For 9 crystals of space group I4mm that contain silicon, the following table gives the density of states near the Fermi level and phonon-limited resistivity at 300 K. These values come from calculations with PBEsol, carried out in the unnamed plane-wave code.

| crystal | DOS within 0.2 eV of the Fermi level (states/eV per atom) | resistivity from phonons at 300 K (μΩ cm) |
|---|---|---|
| ScIrSi3 | 0.31 | 41 |
| CaIrSi3 | 0.37 | 30 |
| LaRhSi3 | 0.35 | 28 |
| LaRuSi3 | 0.36 | 23 |
| MoSiGe | 0.12 | 18 |
| BaAuSi2Ge | 0.23 | 17 |
| WSiGe | 0.16 | 15 |
| VSiGe | 0.41 | 12 |
| TaSiGe | 0.27 | 10 |

The density of states near the Fermi level ranges from 0.12 states/eV per atom for MoSiGe up to 0.41 states/eV per atom for VSiGe, so these two crystals mark the lowest and the highest density of states near the Fermi level in the table. The phonon-limited resistivity at 300 K does not appear to follow the density of states near the Fermi level in any clear way for these crystals. A mean density of states near the Fermi level of 0.24 states/eV per atom is found for the 5 crystals that contain germanium, against 0.35 states/eV per atom for all the rest.